Each row of the table corresponds to one of 8 crystals of space group F-43m that contain platinum and gives its elastic constant C11, elastic constant C44 and density. The values were calculated with SevenNet-0 using SevenNet.

```
crystal   C11 (GPa)  C44 (GPa)  density (g/cm³)
TaMnAlPt     193.82         68            12.92
MgPt4Sn      171.01         32            14.22
FePd2Pt      163.90         63            13.06
TiCu2Pt      148.75         40            11.05
AlCuAgPt     145.83         15            10.91
GaAg2Pt      113.34          3            12.08
Zn2GaPt       97.43         18            10.75
Mg2GaPt       82.04         30             7.93
```

In general, the elastic constant C11 follows the density: where the density is higher, the elastic constant C11 is usually higher too. Set against TaMnAlPt, MgPt4Sn breaks the pattern: with 14.22 g/cm³ its density is higher than the 12.92 g/cm³ of TaMnAlPt, but with 171.01 GPa its elastic constant C11 is lower than the 193.82 GPa of TaMnAlPt.